Data: transverse speed of sound, shear modulus and elastic constant C11 of crystals of two elements

Below are transverse speed of sound, shear modulus and elastic constant C11 for 7 crystals of two elements. The values were computed with r2SCAN, using VASP. Unlike the other values, the mean atomic mass is not computed. It is derived from the formula.

| crystal | structure | mean atomic mass (u) | transverse speed of sound (km/s) | shear modulus (GPa) | C11 (GPa) |
|---|---|---|---|---|---|
| Cu2Se | antifluorite | 69 | 0.851 | 5.2 | 98 |
| SiC | P3m1 | 20 | 7.677 | 184.4 | 518 |
| Rh2Bi | antifluorite | 138 | 1.778 | 37.2 | 197 |
| InI | CsCl type | 121 | 1.141 | 7.0 | 34 |
| TaCd3 | Cu3Au type | 130 | 2.186 | 53.1 | 162 |
| SnSe | rock salt | 99 | 2.303 | 32.0 | 137 |
| HfW2 | cubic Laves | 182 | 2.493 | 103.3 | 354 |

As a tendency, transverse speed of sound is higher in crystals whose shear modulus is higher. Rh2Bi and SnSe depart from this. The shear modulus of Rh2Bi is higher (37.2 GPa against 32.0 GPa), but its transverse speed of sound is lower (1.778 km/s against 2.303 km/s). The transverse speed of sound of SiC, 7.677 km/s, is the highest in the table. That of Cu2Se, 0.851 km/s, is the lowest.